# Computed mean nearest-neighbour distance and minimum direct gap for a set of films with (100) faces

For each of 12 films with (100) faces, the mean nearest-neighbour distance and minimum direct gap given in the table were obtained from PBE calculations carried out with Quantum ESPRESSO.

```
crystal           crystal structure    film  mean nearest-neighbour distance (Å)  minimum direct gap (eV)
MgSiO3(100)                    C2/m   5.2 Å                                 1.78                     2.89
YSc2InN4(100)                 I-4m2  11.7 Å                                 2.24                     0.88
NbAlO4(100)                    C2/m  17.5 Å                                 1.87                     3.31
ZrTiO4(100)                   I-4m2   7.8 Å                                 1.92                     3.22
PbSbBrO2(100)                  I4mm   5.9 Å                                 2.37                     1.33
Al2Ga3P5(100)                 I-4m2   7.8 Å                                 2.35                     1.81
GeSnO4(100)                  Pmn2_1   6.2 Å                                 1.86                     1.24
BaBrCl(100)                  P4/nmm   4.9 Å                                 3.12                     5.31
K4I2O(100)                   I4/mmm  13.4 Å                                 2.90                     1.05
Ag2IBr(100)                  P4/nmm   6.4 Å                                 2.63                     0.51
Ba4In2Te2S5(100)             P4/mbm   8.5 Å                                 2.76                     2.08
Ga2In3P5(100)                 I-4m2   8.2 Å                                 2.46                     1.29
```

The mean nearest-neighbour distance ranges from 1.78 Å for MgSiO3(100) to 3.12 Å for BaBrCl(100). Taken across the table, mean nearest-neighbour distance and minimum direct gap vary without any evident pattern between them. Although NbAlO4(100) and GeSnO4(100) are close in mean nearest-neighbour distance, at 1.87 Å and 1.86 Å, their minimum direct gap differs markedly, being 3.31 eV and 1.24 eV respectively.